Results for point defects in crystals that contain zirconium: density of states near the Fermi level and distance to the site's neighbours

The table lists density of states near the Fermi level and distance to the site's neighbours for 13 point defects in crystals that contain zirconium. We compute all values with r2SCAN in VASP 6.6.1.

| crystal | crystal structure | defect | DOS within 0.4 eV of the Fermi level (states/eV per atom) | mean distance to neighbours (Å) |
|---|---|---|---|---|
| ZrCuSi2 | P4/nmm | 25% Hf | 0.35 | 2.854 |
| Zr2Hf3N5 | Immm | 10% C | 0.29 | 2.257 |
| ZrMn4Al8 | I4/mmm | 12.5% Ga | 0.55 | 2.828 |
| Zr5Ga2C3 | R-3m | Ta-doped, cell of 30 atoms | 0.29 | 2.322 |
| ZrHf6N7 | C2/m | 14.3% Cl | 0.27 | 2.625 |
| Zr2CS | P6_3/mmc | 6.25% Hf | 0.23 | 2.288 |
| ZrTi2N3 | P-3m1 | 11.1% Nb | 0.39 | 2.258 |
| Zr3Ta4C7 | C2/m | 14.3% P | 0.30 | 2.489 |
| YZrHCl | R3m | Sc-doped, cell of 28 atoms | 0.82 | 2.728 |
| Zr | hcp | 6.25% Hf | 0.95 | 3.202 |
| Zr4MoC5 | R-3m | 20% Se | 0.43 | 2.800 |
| Zr2TiPdSi4 | Pm | 6.25% Ge | 0.41 | 2.855 |
| ZrTiSi2 | P2_1/m | 25% Al | 0.44 | 2.704 |

- Zr with 6.25% Hf has the highest density of states near the Fermi level in the table, at 0.95 states/eV per atom, and Zr2CS with 6.25% Hf the lowest, at 0.23 states/eV per atom.
- The table shows the distance to the site's neighbours mostly following the density of states near the Fermi level: higher density of states near the Fermi level, larger distance to the site's neighbours.
- Not every pair follows the pattern. For ZrTi2N3 with 11.1% Nb and ZrHf6N7 with 14.3% Cl, the densities of states near the Fermi level are 0.39 states/eV per atom and 0.27 states/eV per atom, so ZrTi2N3 with 11.1% Nb has the higher density of states near the Fermi level, yet the distances to the site's neighbours are 2.258 Å and 2.625 Å, and the distance to the site's neighbours of ZrTi2N3 with 11.1% Nb is the smaller one.